### Elastic constant C12 and maximum zone-centre phonon frequency without LO shift across crystals of space group P3m1

For this table we took 8 crystals of space group P3m1 and ran PET-MAD-S 1.6 calculations in UPET 0.3.1 to get their elastic constant C12 and maximum zone-centre phonon frequency without LO shift.

| crystal | C12 (GPa) | max. phonon at Γ, no LO shift (cm⁻¹) |
|---|---|---|
| CaZn2SbP | 34.4 | 250.77 |
| In8Sb3As2P3 | 38.1 | 313.26 |
| Zn2TeS | 39.9 | 291.09 |
| Al2CuAg | 70.8 | 339.81 |
| HfMoSi | 80.6 | 421.75 |
| AlGa2N3 | 115.3 | 761.95 |
| Ti2AlPt | 125.4 | 328.04 |
| AlIn2B5N8 | 161.3 | 1220.59 |

On the whole, maximum zone-centre phonon frequency without LO shift and elastic constant C12 moved together here. Where the maximum zone-centre phonon frequency without LO shift was higher, the elastic constant C12 was mostly higher. HfMoSi and Ti2AlPt were among the cases that broke the trend. With 421.75 cm⁻¹, HfMoSi had a maximum zone-centre phonon frequency without LO shift that was higher than the 328.04 cm⁻¹ of Ti2AlPt, and still its elastic constant C12 of 80.6 GPa was lower than the 125.4 GPa of Ti2AlPt.